The table below lists the density and volume per atom of 13 crystals of space group I4/mmm, as calculated with PET-MAD-S 1.6 in UPET 0.3.1. The column for mean atomic mass follows from the formula of each crystal and does not depend on the calculations.

```
crystal   density (g/cm³)  mean atomic mass (u)  volume per atom (Å³)
InPb4Te5            7.642                158.16                34.367
Cs2HgO2             5.815                 99.68                28.465
Hf2Au              15.142                184.65                20.250
BaIr2P2             9.656                116.74                20.077
BaFe2As2            6.799                 79.77                19.482
CaAu2Si2            8.581                 98.04                18.971
Cr2Tl              11.117                102.79                15.354
Pt2Rh              18.390                164.36                14.841
Cr2In               8.316                 72.94                14.565
LuMn4Al8            5.538                 46.97                14.082
TiSi2               4.091                 34.68                14.078
ZrHf2CN2           11.139                 81.37                12.131
Mg5Zn3O8            4.886                 27.85                 9.466
```

The volume per atom is largest for InPb4Te5, with 34.367 Å³, and smallest for Mg5Zn3O8, with 9.466 Å³. A larger volume per atom is usually accompanied by a higher mean atomic mass in this table. An exception is Cs2HgO2 compared with Pt2Rh. Its volume per atom is larger: 28.465 Å³ versus 14.841 Å³. Its mean atomic mass is lower: 99.68 u versus 164.36 u. Pt2Rh and Cr2In have nearly the same volume per atom, 14.841 Å³ and 14.565 Å³, yet their mean atomic masses differ clearly, at 164.36 u and 72.94 u.